Computed values of density and volume per atom for crystals of two elements

Listed in the table are the density and volume per atom of 12 crystals of two elements, computed with BLYP+D4 using the VASP code. The mean atomic mass in the table is not a calculated result. It follows directly from the chemical formula.

| crystal | density (g/cm³) | mean atomic mass (u) | volume per atom (Å³) |
|---|---|---|---|
| PtSe2 (CdI2 type) | 9.57 | 117.67 | 20.42 |
| TiCo3 (Cu3Au type) | 8.25 | 56.17 | 11.30 |
| ZrB2 (P6/mmm) | 6.18 | 37.61 | 10.10 |
| HfO2 (rutile) | 9.17 | 70.16 | 12.71 |
| LiCl (rock salt) | 2.12 | 21.20 | 16.57 |
| In2Au (antifluorite) | 9.38 | 142.20 | 25.18 |
| PbF2 (fluorite) | 7.49 | 81.73 | 18.11 |
| CuPd (CsCl type) | 10.39 | 84.98 | 13.58 |
| BN (R3m) | 2.41 | 12.41 | 8.55 |
| Cu3Au (Cu3Au type) | 12.15 | 96.90 | 13.24 |
| MoSe2 (P6_3/mmc) | 6.88 | 84.63 | 20.42 |
| MnPt (P4/mmm) | 13.73 | 125.01 | 15.12 |

Of all the crystals in the table, In2Au has the largest volume per atom, at 25.18 Å³, and BN the smallest volume per atom, at 8.55 Å³. The volume per atom follows the mean atomic mass fairly well here. In most pairs of crystals, the one with the higher mean atomic mass also has the larger volume per atom. MnPt and MoSe2 are an example that does not fit. Although the mean atomic mass of MnPt is higher (125.01 u, versus 84.63 u for MoSe2), its volume per atom is smaller (15.12 Å³, versus 20.42 Å³). HfO2 and LiCl likewise do not follow this pattern. With 70.16 u, HfO2 has a higher mean atomic mass than LiCl, which has 21.20 u, but the volume per atom of HfO2 (12.71 Å³) is smaller than that of LiCl (16.57 Å³). Although the mean atomic mass is almost equal for CuPd (84.98 u) and MoSe2 (84.63 u), their volume per atom differs clearly, 13.58 Å³ against 20.42 Å³.